This table collects calculated density, band gap and mean nearest-neighbour distance for 9 crystals that contain selenium. The calculations were carried out in Quantum ESPRESSO 7.5 with LDA. Unlike the other columns, the mean atomic mass comes straight from the formula rather than from the calculations. Measured band gaps are usually larger than those calculated with LDA.

| crystal | structure | density (g/cm³) | band gap (eV) | mean atomic mass (u) | mean nearest-neighbour distance (Å) |
|---|---|---|---|---|---|
| TaSe2 | CdI2 type | 9.21 | 0.000 | 112.96 | 2.57 |
| Bi2SeO2 | I4/mmm | 9.88 | 0.472 | 105.79 | 2.49 |
| K5SeCl3 | P-62m | 1.74 | 0.600 | 42.31 | 2.97 |
| Ba2TeSe | P4/mmm | 5.32 | 1.435 | 120.31 | 3.35 |
| CdPbSe2 | P-4m2 | 6.18 | 0.564 | 119.39 | 2.69 |
| CdSe | WC type | 7.20 | 0.000 | 95.69 | 2.81 |
| Cd4SeS3 | P3m1 | 5.24 | 0.627 | 78.10 | 2.51 |
| TaSe2 | P6_3/mmc | 8.99 | 0.000 | 112.96 | 2.57 |
| TaSe2 | R-3m | 8.97 | 0.000 | 112.96 | 2.57 |

Broadly speaking, the density falls as the band gap rises, though there are some exceptions. One exception concerns Bi2SeO2 and CdSe. The band gap is larger for Bi2SeO2 (0.472 eV) than for CdSe (0.000 eV), while the density of Bi2SeO2, at 9.88 g/cm³, is higher than that of CdSe, at 7.20 g/cm³. Averaged over the 3 crystals that contain tantalum, the band gap is 0.000 eV, compared with 0.616 eV for the rest.